## Notes on density, transverse speed of sound and elastic constant C33 of crystals of space group P-3m1

I ran SevenNet-0 calculations in SevenNet for 11 crystals of space group P-3m1 and collected their density, transverse speed of sound and elastic constant C33 in the table below.

| crystal | density (g/cm³) | transverse speed of sound (km/s) | C33 (GPa) |
|---|---|---|---|
| KLiNb2Se4 | 5.45 | 2.3 | 106 |
| Na2FeCoO4 | 4.28 | 3.0 | 173 |
| Mg3P2 | 2.28 | 3.5 | 101 |
| HfNbN2 | 10.95 | 3.1 | 512 |
| Hf2GeO6 | 9.32 | 3.1 | 280 |
| Ba3SeO2 | 5.48 | 2.0 | 87 |
| LaLuSc2O6 | 5.81 | 3.2 | 208 |
| IrRu6 | 13.45 | 1.4 | 375 |
| CuAuSn2 | 9.71 | 1.2 | 103 |
| AlCoCu2 | 7.15 | 2.6 | 278 |
| Li5Al4 | 1.64 | 3.1 | 77 |

IrRu6 has the highest density in the table, 13.45 g/cm³, and Li5Al4 has the lowest density, 1.64 g/cm³. On the whole, the elastic constant C33 is higher where the density is higher.

I note CuAuSn2 against LaLuSc2O6 as an exception: the density is 9.71 g/cm³ vs. 5.81 g/cm³, so the density of CuAuSn2 is higher, while its elastic constant C33, 103 GPa, is lower than the 208 GPa I get for LaLuSc2O6. Likewise, Ba3SeO2 does not follow the trend when set against Na2FeCoO4: with 5.48 g/cm³ its density is higher than the 4.28 g/cm³ of Na2FeCoO4, and still its elastic constant C33 is lower (87 GPa vs. 173 GPa).